Results for crystals that contain carbon: effective electron mass and minimum optical phonon frequency

This table holds calculated effective electron mass and minimum optical phonon frequency for 8 crystals that contain carbon. The method was r2SCAN, run in the unnamed code.

```
crystal,structure,electron mass (mₑ),min. optical phonon at Γ (cm⁻¹)
CaMgC2O6,R-3,1.7,152.3
CaZnC2O6,R-3,1.0,132.8
CaCdC2O6,R-3,0.8,94.2
TiSiC2,P-4m2,0.5,274.9
ScGa3C3,P6_3/mmc,0.5,77.4
GeC,P6_3mc,0.4,122.4
ScIn3C3,P6_3/mmc,0.1,51.9
LuIn3C3,P6_3/mmc,0.1,41.5
```

Crystals with a larger effective electron mass mostly have a higher minimum optical phonon frequency as well. CaZnC2O6 is an exception. Its effective electron mass is larger than that of TiSiC2, 1.0 mₑ against 0.5 mₑ. Yet its minimum optical phonon frequency is lower, 132.8 cm⁻¹ against 274.9 cm⁻¹. These calculations do not tell whether each crystal can be made. Some of them are only hypothetical.